## Ionisation energy, minimum direct gap and electron affinity of sheets that contain hydrogen from calculation

The following table reports calculated ionisation energy, minimum direct gap and electron affinity for 9 sheets that contain hydrogen, obtained with HSE06@PBE in GPAW. Structural relaxation had been carried out separately with r2SCAN+D3(BJ) before the properties were computed.

```
crystal           form  ionisation energy (eV)  minimum direct gap (eV)  electron affinity (eV)
SiH           4 layers                     5.5                      2.9                    2.74
CdH2O2        3 layers                     5.6                      3.6                    2.06
SnH4N2F2      2 layers                     6.8                      4.8                    2.00
ZnCdH4O4  single layer                     5.5                      4.0                    1.56
ZnH2O2        3 layers                     5.4                      4.3                    1.13
AlHO2     single layer                     6.9                      5.9                    1.06
Mg2H2O3   single layer                     5.1                      4.3                    0.86
CaH2O2        3 layers                     6.2                      5.4                    0.85
LiHO          5 layers                     6.3                      5.5                    0.82
```

The minimum direct gap and the electron affinity are inversely correlated: where the minimum direct gap is larger, the electron affinity is usually smaller. This trend is not without exceptions. AlHO2 has a larger minimum direct gap than CaH2O2 (5.9 eV against 5.4 eV), yet its electron affinity is larger (1.06 eV against 0.85 eV). Of all entries, the minimum direct gap is largest for AlHO2, at 5.9 eV, and smallest for SiH, at 2.9 eV.